Table of volume per atom and maximum zone-centre phonon frequency without LO shift, crystals that contain indium

The following table contains the volume per atom and maximum zone-centre phonon frequency without LO shift of 10 crystals that contain indium. All values are calculated, using PBE in VASP.

| crystal | structure | volume per atom (Å³) | max. phonon at Γ, no LO shift (cm⁻¹) |
|---|---|---|---|
| GaInP2 | P-4m2 | 23.54 | 325.58 |
| Ga4InN5 | R3m | 12.60 | 689.58 |
| In3CuTe2S3 | P-62m | 34.72 | 344.86 |
| InCd | WC type | 25.67 | 98.18 |
| In3AsPN | Cm | 23.38 | 475.87 |
| Sc3InN4 | Pmmm | 11.92 | 578.41 |
| Al2GaIn2Sb5 | Imm2 | 32.53 | 297.86 |
| In2AsN | P3m1 | 22.27 | 483.99 |
| Sc5In3N8 | Pmm2 | 12.11 | 584.65 |
| AgInTe2 | P-4m2 | 35.02 | 162.88 |

On the whole, the maximum zone-centre phonon frequency without LO shift is lower where the volume per atom is larger, though the tendency is not strict. Ga4InN5 and Sc3InN4 run against this tendency. Ga4InN5 has the larger volume per atom of the two (12.60 Å³ against 11.92 Å³), yet its maximum zone-centre phonon frequency without LO shift is higher (689.58 cm⁻¹ against 578.41 cm⁻¹). The mean maximum zone-centre phonon frequency without LO shift is 562.50 cm⁻¹ among the 5 crystals that contain nitrogen and 245.87 cm⁻¹ among those that do not. Of the crystals in the table, Ga4InN5 has the highest maximum zone-centre phonon frequency without LO shift (689.58 cm⁻¹) and InCd the lowest (98.18 cm⁻¹).